Shear modulus, elastic constant C44 and mean nearest-neighbour distance for crystals that contain lithium

This table holds calculated shear modulus, elastic constant C44 and mean nearest-neighbour distance of 8 crystals that contain lithium. Method: PET-OMat-S, program: UPET. Unlike the other columns, mean atomic mass needs no calculation beyond the formula.

| crystal | shear modulus (GPa) | C44 (GPa) | mean atomic mass (u) | mean nearest-neighbour distance (Å) |
|---|---|---|---|---|
| Na5Li3 (Im-3m) | 3.4 | 7.48 | 17.0 | 3.41 |
| Li3Hg (Fm-3m) | 8.0 | 19.27 | 55.4 | 2.83 |
| LiAl2AgTe4 (I-4) | 14.7 | 20.57 | 84.9 | 2.69 |
| LiCu2 (CdI2 type) | 28.3 | 21.22 | 44.7 | 2.57 |
| SrLiAl3P4 (P-43m) | 12.2 | 9.17 | 33.3 | 2.43 |
| LiFeN (P6_3mc) | 33.8 | 20.25 | 25.6 | 1.93 |
| LiCdAsO4 (I-4) | 16.2 | 23.40 | 36.9 | 1.84 |
| LiTiC2O6 (R32) | 26.9 | 8.87 | 17.5 | 1.47 |

Where the mean atomic mass is higher, the elastic constant C44 is usually higher too. An exception: Li3Hg has a higher mean atomic mass than LiCdAsO4 (55.4 u against 36.9 u), while its elastic constant C44 is lower (19.27 GPa against 23.40 GPa). The elastic constant C44 is highest for LiCdAsO4, at 23.40 GPa, and lowest for Na5Li3, at 7.48 GPa.